## Computed values for crystals of space group R-3m: elastic constant C11, transverse speed of sound and elastic constant C44

This table collects the calculated elastic constant C11, transverse speed of sound and elastic constant C44 of 11 crystals of space group R-3m. All values come from PET-OMAD-S calculations carried out in UPET.

| crystal | C11 (GPa) | transverse speed of sound (km/s) | C44 (GPa) |
|---|---|---|---|
| RbLaS2 | 63.12 | 2.1 | 20 |
| MgCu3 | 155.20 | 2.1 | 40 |
| Mg4AlSb | 74.03 | 3.0 | 24 |
| SiGe3S8 | 122.34 | 3.4 | 40 |
| YTlSe2 | 74.22 | 1.9 | 26 |
| BaTiF6 | 92.36 | 2.3 | 17 |
| GeBiTe2 | 72.16 | 1.5 | 40 |
| Co4CuPt3O8 | 348.50 | 3.1 | 71 |
| YTlS2 | 88.50 | 2.2 | 28 |
| RbLaO2 | 180.14 | 3.3 | 37 |
| YTlTe2 | 62.15 | 1.7 | 28 |

On the whole, a higher elastic constant C11 goes with a higher transverse speed of sound. One departure from the tendency involves MgCu3 and Mg4AlSb. Although MgCu3 has the higher elastic constant C11 of the two, at 155.20 GPa against 74.03 GPa, its transverse speed of sound of 2.1 km/s is lower than the 3.0 km/s of Mg4AlSb. Of the crystals listed, 3 contain yttrium. Their mean transverse speed of sound is 1.9 km/s, compared with 2.6 km/s for the others.